## Substitution energy and change in volume per atom across point defects in crystals that contain cadmium

Below are 10 point defects in crystals that contain cadmium. For each, substitution energy and change in volume per atom were computed with PBEsol in CP2K.

| crystal | crystal structure | defect | substitution energy (eV) | change in volume (%) |
|---|---|---|---|---|
| Sc2CdS4 | spinel | Ca-doped, cell of 28 atoms | −2.576 | 1.7 |
| ZnCdSeS | R3m | Ga-doped, cell of 32 atoms | 0.954 | 1.3 |
| Cd3Hg3Te4Se2 | Cm | Sb-doped, cell of 24 atoms | 1.496 | 1.2 |
| CdHgS2 | P6_3mc | Se-doped, cell of 32 atoms | 0.193 | 0.8 |
| CdS | zinc blende | Re-doped, cell of 32 atoms | 3.975 | −0.7 |
| CdSnSb2 | R3m | Ga-doped, cell of 28 atoms | −0.319 | −1.0 |
| Cd4Te3Se | P-43m | P-doped, cell of 32 atoms | 1.659 | −1.1 |
| CdHg4Te5 | I-4m2 | Ag-doped, cell of 30 atoms | 0.636 | −1.1 |
| InCdSbTe | R3m | As-doped, cell of 28 atoms | −0.131 | −1.6 |
| CdAg2SnSe2S2 | Fmm2 | O-doped, cell of 32 atoms | −0.367 | −2.5 |

In this table the substitution energy neither rises nor falls with the change in volume per atom in any clear way. No crystal in the table exceeds Re-doped CdS in substitution energy, at 3.975 eV. None falls below Ca-doped Sc2CdS4, at −2.576 eV. The defects are neutral. Their energies are for atoms exchanged with the pure elements.